The mean nearest-neighbour distance and surface energy of 13 films with (0001) faces were determined by PET-OMat-S calculations in UPET and are presented below.

| crystal | crystal structure | film | mean nearest-neighbour distance (Å) | surface energy (J/m²) |
|---|---|---|---|---|
| K3P(0001) | P6_3/mmc | 20.3 Å | 3.35 | 0.187 |
| Te(0001) | P3_121 | 10.0 Å | 2.84 | 0.319 |
| TaSi(0001) | P6_3/mmc | 9.8 Å | 2.49 | 1.317 |
| Fe4CoNi2(0001) | R-3m | 11.5 Å | 2.37 | 2.181 |
| Al3Ni2(0001) | R-3m | 9.9 Å | 2.50 | 1.097 |
| Sr3AlN3(0001) | P6_3/m | 5.3 Å | 2.17 | 0.468 |
| Zr3CN(0001) | R-3 | 5.3 Å | 2.14 | 2.644 |
| Os(0001) | hcp | 13.0 Å | 2.66 | 2.725 |
| Mg(0001) | hcp | 15.4 Å | 3.16 | 0.511 |
| VSi2(0001) | P6_422 | 10.6 Å | 2.47 | 1.981 |
| Si3N4(0001) | P6_3/m | 5.9 Å | 1.67 | 2.609 |
| Cu3Sn(0001) | P6_3/mmc | 4.3 Å | 2.61 | 0.981 |
| In(0001) | hcp | 13.2 Å | 3.35 | 0.262 |

The mean nearest-neighbour distance generally runs counter to the surface energy, being smaller in crystals whose surface energy is higher. A counterexample is given by Os(0001) and Sr3AlN3(0001). With a surface energy of 2.725 J/m², Os(0001) exceeds Sr3AlN3(0001) (0.468 J/m²) in this respect, but its mean nearest-neighbour distance, 2.66 Å, is larger than the 2.17 Å found for Sr3AlN3(0001).